## Band gap and electron affinity of films with (11-20) faces

We now look at 18 films with (11-20) faces. Their band gap and electron affinity, as given below, come from PBEsol+D3 calculations carried out in SIESTA. We take the crystal structures as relaxed earlier with PBEsol.

| crystal | crystal structure | film | band gap (eV) | electron affinity (eV) |
|---|---|---|---|---|
| Mg3P2(11-20) | P-3m1 | 12.4 Å | 0.970 | 3.188 |
| AlGa2As2P(11-20) | P3m1 | 4.0 Å | 1.782 | 3.641 |
| GaIn3N4(11-20) | R3m | 8.6 Å | 0.498 | 4.566 |
| Be3Si3AsP5(11-20) | – | 11 Å, As at the surface | 0.165 | 4.958 |
| Mg3ZnS4(11-20) | R-3m | 7.3 Å | 1.748 | 3.347 |
| B10As2P3N5(11-20) | – | 7 Å, As at the surface | 0.206 | 4.612 |
| AlInO3(11-20) | R3c | 10.3 Å | 1.854 | 4.803 |
| Zn2CdSe2S(11-20) | P3m1 | 8.1 Å | 2.079 | 3.716 |
| GaSb(11-20) | wurtzite | 6.5 Å | 0.514 | 4.356 |
| CsLuS2(11-20) | P6_3/mmc | 7.9 Å | 2.427 | 1.513 |
| B10Sb2P3N5(11-20) | – | 7 Å, Sb at the surface | 0.351 | 4.045 |
| Ga5As3P2(11-20) | R3m | 5.9 Å | 0.235 | 4.853 |
| GaAlN2(11-20) | P3m1 | 9.4 Å | 2.389 | 3.431 |
| AlIn3P4(11-20) | P3m1 | 6.1 Å | 1.193 | 4.239 |
| MgZnTe2(11-20) | R3m | 8.8 Å | 2.370 | 3.151 |
| ZnGeO3(11-20) | R3c | 10.1 Å | 1.098 | 5.862 |
| Al3Ga2Sb4As(11-20) | R3m | 8.6 Å | 0.708 | 4.018 |
| Be3Si3SbP5(11-20) | – | 11 Å, Sb at the surface | 0.210 | 4.641 |

For the band gap, the two extremes are CsLuS2(11-20), at 2.427 eV, and Be3Si3AsP5(11-20), at 0.165 eV. Crystals with a larger electron affinity mostly have a smaller band gap, although this is a tendency rather than a strict rule. Not every pair follows this. Although AlInO3(11-20) has a larger electron affinity than B10Sb2P3N5(11-20) (4.803 eV against 4.045 eV), its band gap is larger (1.854 eV against 0.351 eV). The mean band gap is 2.085 eV among the 3 crystals that contain sulfur and 0.970 eV among the rest. Although AlInO3(11-20) and Ga5As3P2(11-20) share nearly the same electron affinity, 4.803 eV and 4.853 eV, they differ clearly in band gap, which is 1.854 eV for AlInO3(11-20) and 0.235 eV for Ga5As3P2(11-20).